# Calculated density of states near the Fermi level and Fermi velocity for crystals of three elements

For 10 crystals of three elements, the table gives the density of states near the Fermi level and Fermi velocity. These values come from calculations with LDA+SOC, carried out in FLEUR. The crystal structures were relaxed beforehand with r2SCAN. The mean atomic mass in the table is taken from the formula rather than from the calculations.

| crystal | structure | mean atomic mass (u) | DOS within 0.2 eV of the Fermi level (states/eV per atom) | mean Fermi velocity (×10⁵ m/s) |
|---|---|---|---|---|
| NbAlC2 | P4/mmm | 35.98 | 0.246 | 4.67 |
| HfTaC2 | P4/mmm | 95.87 | 0.279 | 7.63 |
| TiTaC2 | P4/mmm | 63.21 | 0.308 | 6.61 |
| HfNbC2 | P4/mmm | 73.85 | 0.308 | 6.87 |
| ZrAlCu2 | Heusler | 61.32 | 0.319 | 7.09 |
| ZrNbC2 | P4/mmm | 52.04 | 0.321 | 6.60 |
| AlCu2Pt | Heusler | 87.29 | 0.324 | 9.82 |
| TiNbC2 | P4/mmm | 41.20 | 0.330 | 6.25 |
| TaNbC2 | P4/mmm | 74.47 | 0.342 | 8.37 |
| AlCu2Ru | Heusler | 63.79 | 0.607 | 3.67 |

The mean atomic mass and the density of states near the Fermi level do not appear to be connected in any evident way here. The series TiNbC2 0.330 states/eV per atom, ZrNbC2 0.321 states/eV per atom, HfNbC2 0.308 states/eV per atom replaces one element by the next one down its group, and the density of states near the Fermi level drops at every step.